A comparison of density, formation energy and volume per atom across crystals of space group P3m1

For 8 crystals of space group P3m1, the density, formation energy and volume per atom were calculated with PBE using Quantum ESPRESSO, and the results are gathered in the following table. Whereas the other quantities were calculated, the mean atomic mass is obtained directly from the formula of each crystal.

| crystal | density (g/cm³) | mean atomic mass (u) | formation energy (eV/atom) | volume per atom (Å³) |
|---|---|---|---|---|
| SiGe2Sn | 4.7 | 73.0 | 0.0911 | 25.79 |
| ZrHf3V2Re6 | 14.9 | 153.8 | -0.4098 | 17.12 |
| ZnCd2Te3 | 5.5 | 112.2 | -0.4370 | 34.05 |
| ZnBeTeSe | 5.0 | 70.2 | -0.5458 | 23.13 |
| MgZn3Se2S2 | 4.1 | 55.3 | -0.8652 | 22.53 |
| Mg3Cd3Se2S4 | 3.7 | 58.0 | -0.9897 | 25.81 |
| YAl2GaN4 | 4.4 | 33.6 | -1.0206 | 12.68 |
| Y3Sc2GaN6 | 5.5 | 42.5 | -1.4335 | 12.80 |

The highest formation energy in the table is found for SiGe2Sn, namely 0.0911 eV/atom, and the lowest for Y3Sc2GaN6, namely -1.4335 eV/atom. The mean atomic mass and the formation energy broadly move together in this set, so that crystals with a higher mean atomic mass mostly show a higher formation energy as well. An exception can be seen in ZrHf3V2Re6 compared with SiGe2Sn, since ZrHf3V2Re6 has a higher mean atomic mass (153.8 u as opposed to 73.0 u) but a lower formation energy (-0.4098 eV/atom as opposed to 0.0911 eV/atom).

It should be kept in mind that such calculations do not establish whether every one of these crystals can be synthesised, and some are known only as hypothetical structures.